For each of 7 films with (10-11) faces, the table gives the band gap and electron affinity as calculated with r2SCAN+D3(BJ)-ATM in the unnamed code.

<table>
<tr><th>crystal</th><th>crystal structure</th><th>film</th><th>band gap (eV)</th><th>electron affinity (eV)</th></tr>
<tr><td>Hf2CN4(10-11)</td><td>P-3m1</td><td>11.3 Å</td><td>3.06</td><td>2.671</td></tr>
<tr><td>NaNbO3(10-11)</td><td>–</td><td>9 Å, O at the surface</td><td>4.30</td><td>2.452</td></tr>
<tr><td>Na2Nb2SO5(10-11)</td><td>–</td><td>9 Å, S at the surface</td><td>3.17</td><td>3.509</td></tr>
<tr><td>BaCd2As2(10-11)</td><td>P-3m1</td><td>13.9 Å</td><td>0.72</td><td>3.763</td></tr>
<tr><td>TiZnO3(10-11)</td><td>R-3</td><td>16.7 Å</td><td>3.24</td><td>3.700</td></tr>
<tr><td>Sc6TeO12(10-11)</td><td>R-3</td><td>11.8 Å</td><td>3.52</td><td>2.909</td></tr>
<tr><td>Na2Nb2SeO5(10-11)</td><td>–</td><td>9 Å, Se at the surface</td><td>2.80</td><td>3.743</td></tr>
</table>

Of the crystals listed, NaNbO3(10-11) has the largest band gap (4.30 eV) and BaCd2As2(10-11) the smallest (0.72 eV). A larger band gap mostly goes with a smaller electron affinity in these crystals. A deviation: TiZnO3(10-11) has band gap 3.24 eV and electron affinity 3.700 eV, while Hf2CN4(10-11) has band gap 3.06 eV and electron affinity 2.671 eV. Although the band gap of TiZnO3(10-11) is larger, its electron affinity is larger.